Calculated minimum optical phonon frequency, shear modulus and longitudinal speed of sound of crystals that contain aluminium

We begin with a table of 18 crystals that contain aluminium, giving the minimum optical phonon frequency, shear modulus and longitudinal speed of sound of each as calculated with PET-OMAD-S+D3(BJ) in the program UPET.

| crystal | min. optical phonon at Γ (cm⁻¹) | shear modulus (GPa) | longitudinal speed of sound (km/s) |
|---|---|---|---|
| AlInBiP (Pm) | 20.76 | 19.4 | 3.756 |
| Al2InSbAs2 (I-4m2) | 56.87 | 28.8 | 4.599 |
| AlIn2AsP2 (P3m1) | 40.44 | 30.3 | 4.933 |
| Al4In3As4P3 (R3m) | 31.37 | 32.4 | 5.150 |
| Al5SbAs2P2 (I-4m2) | 57.88 | 35.1 | 5.889 |
| Al2AsP (P-4m2) | 102.07 | 38.2 | 6.436 |
| Al2AsP (R3m) | 75.35 | 38.4 | 6.453 |
| Al4Ga2AsP5 (Cm) | 67.44 | 42.1 | 6.539 |
| GaAlP2 (R3m) | 81.50 | 43.8 | 6.577 |
| ScAl2InN4 (P-42m) | 172.78 | 70.8 | 7.633 |
| AlGaInN3 (P3m1) | 55.35 | 80.1 | 6.934 |
| AlGaInN3 (P2_1) | 117.08 | 86.2 | 7.052 |
| Y2Al2In3N7 (R3m) | 60.99 | 101.2 | 6.881 |
| Sc2AlInN4 (C2/m) | 169.75 | 133.3 | 8.245 |
| Sc2AlInN4 (Cm) | 162.75 | 135.7 | 8.247 |
| Sc2AlGaN4 (Cm) | 152.74 | 147.4 | 9.076 |
| YAl4N5 (I4/m) | −143.97 | 154.8 | 9.669 |
| Sc5AlN6 (C2/m) | 187.12 | 169.0 | 9.995 |

Crystals with a higher shear modulus tend, on the whole, to have a higher longitudinal speed of sound as well. Compare Y2Al2In3N7 with ScAl2InN4. The shear modulus of Y2Al2In3N7 is higher (101.2 GPa against 70.8 GPa), while its longitudinal speed of sound is lower (6.881 km/s against 7.633 km/s). Splitting the table, the mean longitudinal speed of sound is 8.192 km/s for the 9 crystals that contain nitrogen and 5.592 km/s for the remaining ones. Where a phonon frequency is listed as negative, it is in fact imaginary. Such a mode indicates that this form of the structure is unstable.